Net spin moments per atom across crystals of space group Fmm2 that contain boron

This screening covered 7 crystals of space group Fmm2 that contain boron. Their net spin moments per atom were computed with r2SCAN in VASP 6.6.1 and are collected in the table. The atomic positions and cell shapes had already been relaxed with PBEsol, not with the method used for these calculations. Keep in mind that the mean atomic mass is taken from the formula and is not an output of the calculations.

| crystal | mean atomic mass (u) | net moment per atom (μB) |
|---|---|---|
| MnCoNi2B2 | 42 | 0.757 |
| Co3PdB2 | 51 | 0.710 |
| TiVMn2B2 | 38 | 0.484 |
| CoNi3B2 | 43 | 0.237 |
| CoNi2PtB2 | 66 | 0.232 |
| La3Fe4Ru4B6 | 65 | 0.205 |
| La3Fe4Ir4B6 | 87 | 0.177 |

At the two ends of the net spin moment per atom range stand MnCoNi2B2, at the top with 0.757 μB, and La3Fe4Ir4B6, at the bottom with 0.177 μB. On the whole, the higher the mean atomic mass, the smaller the net spin moment per atom. The trend has exceptions. MnCoNi2B2 has a higher mean atomic mass than TiVMn2B2 (42 u against 38 u), yet its net spin moment per atom, 0.757 μB, is larger than that of TiVMn2B2, 0.484 μB.